Computed maximum atomic spin moment and volume per atom for crystals that contain cobalt

The table lists the maximum atomic spin moment and volume per atom of 12 crystals that contain cobalt, calculated with PBE+U in VASP. Unlike the other columns, the mean atomic mass is determined by the formula alone.

| crystal | max. spin moment of an atom (μB) | volume per atom (Å³) | mean atomic mass (u) |
|---|---|---|---|
| Sr2VCoO6 (Cm) | 3.0 | 12.0 | 38.1 |
| K2Co2O3 (P2_1/c) | 2.6 | 15.3 | 34.9 |
| Ba2Mg2CoF10 (C2/m) | 2.8 | 13.9 | 38.1 |
| NaCo4F13 (I-4) | 3.2 | 11.7 | 28.1 |
| KVCoF6 (C2/c) | 2.8 | 16.2 | 29.2 |
| CoCu2F6 (P-3m1) | 2.9 | 12.2 | 33.3 |
| KGaCoF6 (Imma) | 2.8 | 15.6 | 31.3 |
| BaSr2Co3O6 (P6_322) | 2.5 | 17.8 | 48.8 |
| CoRhPb3O6 (C2/c) | 2.6 | 14.9 | 79.9 |
| CoIrPb3O6 (R-3c) | 2.6 | 14.9 | 88.1 |
| Mn4CdCo3O12 (Im-3) | 3.7 | 10.2 | 35.0 |
| BaMnCoF7 (C2) | 3.8 | 13.9 | 38.4 |

The table shows volume per atom and maximum atomic spin moment moving in opposite directions: where the volume per atom is larger, the maximum atomic spin moment is mostly smaller. The tendency does not hold for KVCoF6 and CoRhPb3O6. Although KVCoF6 has a larger volume per atom (16.2 Å³, against 14.9 Å³ for CoRhPb3O6), its maximum atomic spin moment of 2.8 μB is larger than the 2.6 μB of CoRhPb3O6. A further exception concerns KGaCoF6 and CoIrPb3O6. KGaCoF6 has the larger volume per atom (15.6 Å³ against 14.9 Å³), yet its maximum atomic spin moment (2.8 μB) is larger than that of CoIrPb3O6 (2.6 μB). Among the crystals listed, BaMnCoF7 has the largest maximum atomic spin moment (3.8 μB) and BaSr2Co3O6 the smallest (2.5 μB).